Below are band gap, mean nearest-neighbour distance and effective electron mass of 11 crystals that contain nitrogen. None of the values is measured. They were computed in tblite 0.8.0 with GFN1-xTB. Mean atomic mass comes from the chemical formula, not from the calculations.

| crystal | structure | band gap (eV) | mean nearest-neighbour distance (Å) | mean atomic mass (u) | electron mass (mₑ) |
|---|---|---|---|---|---|
| Si2SnN4 | Imma | 1.240 | 1.846 | 33 | 0.224 |
| GaB7P4N4 | Pmm2 | 0.427 | 1.611 | 20 | 0.301 |
| GaB5P2N4 | Amm2 | 0.350 | 1.584 | 20 | 0.404 |
| Si5SnN8 | F-43m | 3.008 | 1.879 | 27 | 0.417 |
| B3PN2 | Cmcm | 0.801 | 1.537 | 15 | 0.559 |
| AlB3N4 | Pm | 0.854 | 1.544 | 14 | 0.589 |
| B6P5N | Cm | 1.931 | 1.818 | 19 | 0.721 |
| BN | Fmm2 | 3.786 | 1.446 | 12 | 0.950 |
| B4PN3 | R-3m | 2.396 | 1.515 | 15 | 1.027 |
| Si2CN4 | Aea2 | 3.824 | 1.510 | 18 | 1.602 |
| AlB3N4 | P-4m2 | 2.176 | 1.632 | 14 | 1.904 |

No crystal here exceeds Si2CN4 in band gap, at 3.824 eV. None falls below GaB5P2N4, at 0.350 eV. The band gap and the effective electron mass tend to rise together. Crystals with a larger band gap mostly have a larger effective electron mass.

Si5SnN8 and B6P5N form an exception. Si5SnN8 has a larger band gap (3.008 eV against 1.931 eV). Its effective electron mass is smaller all the same (0.417 mₑ against 0.721 mₑ). The 5 crystals that contain phosphorus have a mean band gap of 1.181 eV. The others average 2.481 eV.